Minimum direct gaps for crystals of three elements

Calculated minimum direct gaps of 10 crystals of three elements are given below. Method: PBE. Program: Quantum ESPRESSO 7.5. Geometry relaxation was done separately, with rev-vdW-DF2. Mean atomic mass is fixed by the formula and is not a calculated quantity.

| crystal | structure | minimum direct gap (eV) | mean atomic mass (u) |
|---|---|---|---|
| AlB2N3 | Amm2 | 3.07 | 15.1 |
| MgSnO2 | P4mm | 1.83 | 43.8 |
| Sn3PbO4 | Cm | 1.49 | 78.4 |
| ZrGeO4 | P-4m2 | 1.05 | 38.0 |
| Sc4GeTe7 | P-3m1 | 0.99 | 95.5 |
| NiPS3 | C2/m | 0.69 | 37.2 |
| ZnSnS2 | P-6m2 | 0.59 | 62.1 |
| CdPTe3 | R-3 | 0.51 | 105.2 |
| Ge2Bi2Te5 | R3m | 0.35 | 133.5 |
| Sb2TeSe2 | R3m | 0.32 | 105.8 |

Minimum direct gap and mean atomic mass tend to move in opposite directions: where minimum direct gap is larger, mean atomic mass is mostly lower. The tendency does not hold for Sn3PbO4 and NiPS3. Although the minimum direct gap of Sn3PbO4 (1.49 eV) is larger than that of NiPS3 (0.69 eV), its mean atomic mass (78.4 u) is higher than that of NiPS3 (37.2 u). Mean minimum direct gap: 0.54 eV for the 4 crystals that contain tellurium, 1.45 eV for the rest. Minimum direct gap ranges from 0.32 eV for Sb2TeSe2 to 3.07 eV for AlB2N3.